## Calculated net spin moment per atom and formation energy for crystals that contain carbon

For 16 crystals that contain carbon, net spin moment per atom and formation energy were calculated with PBE in VASP, and the table gives the results. Unlike the other columns, mean atomic mass is taken from the formula, not calculated.

```
crystal      structure  net moment per atom (μB)  mean atomic mass (u)  formation energy (eV/atom)
Ta3CoNi2C        Fd-3m                      0.00                104.45                       −0.36
Gd3AlC           Pm-3m                      4.25                102.15                       −0.37
Ta4NbCrC4         C2/m                      0.16                 91.67                       −0.46
Ta3Co5C2        P4/mbm                      0.36                 86.15                       −0.05
TaCrC2            R-3m                      0.45                 64.24                       −0.24
Nb3Mn4RuC2      P4/mbm                      0.00                 62.36                       −0.08
Mn20W3C6         Fm-3m                      0.53                 59.39                       −0.06
V7Ru6C8           P6/m                      0.00                 50.43                        0.15
GaFe5C2         I4/mcm                      1.06                 46.62                        0.22
NbCrSiC         P4/mmm                      0.43                 46.25                        0.21
LuYCo8C8         P-4m2                      0.00                 46.19                        0.14
Sr5Mn14B6C4       Fmmm                      0.86                 45.52                        0.07
Cr3Co3IrC7        Cmcm                      0.33                 43.51                        0.60
Ca2Co5C4          Fmmm                      0.04                 38.44                        0.00
Ti3Cr3Al2C4       P3m1                      0.27                 33.47                       −0.46
Na2CuC2O6       P2_1/c                      0.09                 20.87                       −1.48
```

In these data, formation energy does not follow mean atomic mass in any clear way. Formation energy ranges from −1.48 eV/atom for Na2CuC2O6 to 0.60 eV/atom for Cr3Co3IrC7.

Whether every crystal here can actually be made is not shown by calculations of this kind. Some exist only on paper.